## Elastic constant C33, elastic constant C11 and elastic constant C12 computed for crystals that contain nitrogen

This table contains calculated values of elastic constant C33, elastic constant C11 and elastic constant C12 for 6 crystals that contain nitrogen. The calculations used BLYP and were carried out in SIESTA 5.4.2.

| crystal | C33 (GPa) | C11 (GPa) | C12 (GPa) |
|---|---|---|---|
| MgTiN2 (P3m1) | 365.57 | 128.15 | 301.18 |
| ScCu2IN2 (I-4m2) | 141.28 | 148.44 | 124.06 |
| MgZrN2 (P3m1) | 303.67 | 271.69 | 125.53 |
| AlB2PN2 (P3m1) | 486.05 | 297.14 | 150.81 |
| AlN (wurtzite) | 368.57 | 365.74 | 109.35 |
| Si3N4 (P6_3/m) | 508.34 | 390.89 | 166.69 |

In general, where the elastic constant C11 is higher, the elastic constant C33 is higher too. ScCu2IN2 and MgTiN2 deviate from this tendency. ScCu2IN2 has the higher elastic constant C11 of the two (148.44 GPa against 128.15 GPa), yet its elastic constant C33 is lower than that of MgTiN2 (141.28 GPa against 365.57 GPa).